Here I report calculated band gap and ionisation energy for 9 sheets that contain zirconium. All values come from r2SCAN+rVV10 calculations carried out in VASP. For the crystal structures, I relied on a prior relaxation performed with PBE+D3(BJ).

| crystal | form | band gap (eV) | ionisation energy (eV) |
|---|---|---|---|
| ZrSeS | 4 layers | 0.372 | 6.23 |
| ZrSe2 | 2 layers | 0.557 | 5.84 |
| ZrHfS4 | 2 layers | 1.352 | 6.67 |
| Zr3Se2S4 | 2 layers | 0.916 | 6.26 |
| ZrSe3 | single layer | 0.494 | 5.53 |
| ZrS2 | turned 180°, S over S | 1.250 | 6.71 |
| ZrBrN | single layer | 1.930 | 6.61 |
| ZrHf2S6 | single layer | 1.489 | 6.69 |
| ZrHfSe4 | 2 layers | 0.617 | 5.81 |

In general, the ionisation energy is higher where the band gap is larger, although the trend is not strict. An exception: ZrBrN has a larger band gap than ZrS2 (1.930 eV against 1.250 eV), yet its ionisation energy of 6.61 eV is lower than the 6.71 eV of ZrS2. Of all entries, ZrBrN has the largest band gap (1.930 eV) and ZrSeS the smallest (0.372 eV).